Computed minimum optical phonon frequency and mean nearest-neighbour distance for crystals of three elements

The table lists the calculated minimum optical phonon frequency and mean nearest-neighbour distance of 10 crystals of three elements. All values were obtained with SevenNet-0+D3(BJ) in SevenNet.

```
crystal,min. optical phonon at Γ (cm⁻¹),mean nearest-neighbour distance (Å)
LiAsO2 (P3m1),-189,1.91
Zr3GeO8 (P-4m2),-171,2.04
YAlO3 (I4/mcm),-154,1.97
YNbO4 (P-4m2),-107,2.16
Al2SeS (P-6m2),20,2.37
Zn2PI (R3m),35,2.41
BaSeS (Cc),42,2.60
Al2SeS (R3m),49,2.37
Ga8As3P5 (Pm),72,2.37
NaLaO2 (R-3m),109,2.48
```

With 2.60 Å, BaSeS has the largest mean nearest-neighbour distance of all crystals in the table, whereas the mean nearest-neighbour distance of LiAsO2 is smallest, at 1.91 Å. Where the mean nearest-neighbour distance is larger, the minimum optical phonon frequency is mostly higher too. This trend is not followed by Zn2PI and Al2SeS (R3m). For Zn2PI, the mean nearest-neighbour distance is 2.41 Å and the minimum optical phonon frequency is 35 cm⁻¹, while for Al2SeS (R3m) they are 2.37 Å and 49 cm⁻¹. Thus the mean nearest-neighbour distance of Zn2PI is larger, but its minimum optical phonon frequency is lower.

The phonon frequencies are tabulated with imaginary modes given as negative numbers. If one of these occurs, the structure is not stable in this form.